We calculated the Poisson's ratio, volume per atom, Young's modulus and density of 7 crystals that contain sulfur with PBE+D3(BJ), using the unnamed code. The results are collected in the table.

<table>
<tr><th>crystal</th><th>Poisson's ratio</th><th>volume per atom (Å³)</th><th>Young's modulus (GPa)</th><th>density (g/cm³)</th></tr>
<tr><td>TaWSeS3 (P3m1)</td><td>0.2392</td><td>18.675</td><td>95</td><td>8.00</td></tr>
<tr><td>Nb2SeS3 (P3m1)</td><td>0.3297</td><td>19.409</td><td>55</td><td>5.15</td></tr>
<tr><td>PtS2 (CdI2 type)</td><td>0.1844</td><td>17.268</td><td>116</td><td>8.31</td></tr>
<tr><td>Hf3SnSe2S6 (C2/m)</td><td>0.2441</td><td>22.790</td><td>56</td><td>6.10</td></tr>
<tr><td>PtSnSe2S2 (C2/m)</td><td>0.2422</td><td>22.503</td><td>59</td><td>6.59</td></tr>
<tr><td>GaIn3Se3S (P3m1)</td><td>0.2636</td><td>27.305</td><td>40</td><td>5.19</td></tr>
<tr><td>SeS5 (C2)</td><td>0.2599</td><td>23.841</td><td>24</td><td>2.78</td></tr>
</table>

On the whole, the density tended to be higher where the Young's modulus was higher. The trend did not hold for Nb2SeS3 and GaIn3Se3S: Nb2SeS3 had the higher Young's modulus (55 GPa, against 40 GPa for GaIn3Se3S), but its density, 5.15 g/cm³, was lower than that of GaIn3Se3S, 5.19 g/cm³. At the top of the range for density was PtS2 with 8.31 g/cm³. At the bottom was SeS5 with 2.78 g/cm³.